**Calculated density and volume per atom of crystals of four elements**

For 11 crystals of four elements, the density and volume per atom were calculated with PET-MAD-S 1.6. The program used was UPET 0.3.1. The table below shows the results. Only the mean atomic mass does not come from the calculations. It is computed from the formula.

<table>
<tr><th>crystal</th><th>structure</th><th>mean atomic mass (u)</th><th>density (g/cm³)</th><th>volume per atom (Å³)</th></tr>
<tr><td>ZrHf3CN3</td><td>R3m</td><td>85.09</td><td>11.775</td><td>12.00</td></tr>
<tr><td>Si4Ge4Sn3Pb</td><td>P1</td><td>80.52</td><td>5.174</td><td>25.84</td></tr>
<tr><td>Cd3Br2Cl2F2</td><td>Fmmm</td><td>67.33</td><td>3.922</td><td>28.51</td></tr>
<tr><td>Ir2RuWO8</td><td>Cmm2</td><td>66.45</td><td>10.197</td><td>10.82</td></tr>
<tr><td>TiVWN3</td><td>Amm2</td><td>54.11</td><td>9.521</td><td>9.44</td></tr>
<tr><td>CsLaNb2O7</td><td>P4/mmm</td><td>51.78</td><td>5.492</td><td>15.66</td></tr>
<tr><td>GaBAsN</td><td>Pmn2_1</td><td>42.37</td><td>5.620</td><td>12.52</td></tr>
<tr><td>Zn3Be2SeS4</td><td>R3m</td><td>42.14</td><td>3.873</td><td>18.07</td></tr>
<tr><td>Na2ScAuF6</td><td>Fm-3m</td><td>40.19</td><td>3.917</td><td>17.04</td></tr>
<tr><td>ZrSiGe2O8</td><td>Cmm2</td><td>32.71</td><td>5.550</td><td>9.79</td></tr>
<tr><td>TiVCN</td><td>P4/mmm</td><td>31.21</td><td>5.559</td><td>9.32</td></tr>
</table>

- The table shows a tendency for the density to decrease as the volume per atom increases. Some crystals do not fit this tendency.
- The tendency does not hold for ZrHf3CN3 and TiVCN. For ZrHf3CN3, the volume per atom is 12.00 Å³ and the density is 11.775 g/cm³. For TiVCN, they are 9.32 Å³ and 5.559 g/cm³. So ZrHf3CN3 has the larger volume per atom but the higher density.
- At first it may seem odd that ZrHf3CN3 has the larger volume per atom but the higher density. Density, however, is the mean atomic mass divided by the volume per atom. The mean atomic mass of ZrHf3CN3 is 85.09 u, against 31.21 u for TiVCN, and this difference in mass is large enough to decide the comparison.
- Averaged over the 4 crystals that contain nitrogen, the volume per atom is 10.82 Å³. Averaged over the rest, it is 17.96 Å³.